We calculated the net spin moments per atom of 11 crystals of space group P4mm with r2SCAN, using VASP 6.6.1. The results are shown in the table below. The atomic positions and cell shapes come from an earlier relaxation with PBEsol. The column with the mean atomic mass is different from the others, because it depends only on the formula and not on any calculation.

| crystal | mean atomic mass (u) | net moment per atom (μB) |
|---|---|---|
| Fe2Co3Pt3 | 109 | 1.6 |
| MnNi3PdPt3 | 115 | 0.9 |
| ScNbFeRu | 74 | 0.1 |
| Sc2TaNbFe2Ru2 | 85 | 0.1 |
| ZrMnCu2 | 68 | 0.9 |
| MnFe2Ni5Pt4 | 103 | 1.3 |
| MnFeNi3Pt3 | 109 | 1.3 |
| Mn2Fe2CoNi | 57 | 2.4 |
| MnZn2Al2Ni3 | 52 | 0.4 |
| Mn3Co3Sn2 | 72 | 1.6 |
| Fe2Ni3Pt3 | 109 | 1.2 |

Sorting the crystals by net spin moment per atom does not bring any order into the mean atomic mass. In this table, the two properties are not clearly related. If we pick out the 3 crystals that contain cobalt, their mean net spin moment per atom comes to 1.9 μB. The others have a mean net spin moment per atom of 0.8 μB.